### Calculated density of states near the Fermi level and density of crystals that contain bismuth

The density of states near the Fermi level and density shown here for 15 crystals that contain bismuth are calculated values. SIESTA was used, with PBEsol as the method.

| crystal | structure | DOS within 0.2 eV of the Fermi level (states/eV per atom) | density (g/cm³) |
|---|---|---|---|
| LiAg2Bi | Heusler | 0.2 | 9.1 |
| LiAlPbBi2 | Pmmm | 0.5 | 7.0 |
| Bi2SbCl | R-3m | 0.6 | 8.5 |
| LaFe2BiO6 | R32 | 0.5 | 8.2 |
| SrFePbBi | I4/mmm | 1.1 | 8.5 |
| In3Au2Bi | R3m | 0.4 | 10.6 |
| Tl4Bi3Sb | I4/mmm | 0.5 | 10.9 |
| Pb5Bi | R32 | 0.5 | 11.1 |
| In4Bi3Sb | I4mm | 0.3 | 8.6 |
| InTl2Bi3 | P-3m1 | 0.5 | 10.6 |
| BiSbSe3 | R3m | 0.2 | 7.1 |
| In2CdGeBi4 | I-42m | 0.1 | 7.1 |
| FeRuBi2O6 | C2/m | 0.6 | 9.2 |
| BiSbSe3 | Immm | 0.5 | 7.2 |
| CuBi | rock salt | 0.5 | 10.5 |

The density of states near the Fermi level cannot be told from the density here, since no clear relation between the two is found. The density of Pb5Bi, 11.1 g/cm³, is the highest value in the table. At the other end, 7.0 g/cm³ is obtained for LiAlPbBi2. Although the density is nearly the same for SrFePbBi (8.5 g/cm³) and In4Bi3Sb (8.6 g/cm³), their density of states near the Fermi level is not: 1.1 states/eV per atom for SrFePbBi, 0.3 states/eV per atom for In4Bi3Sb.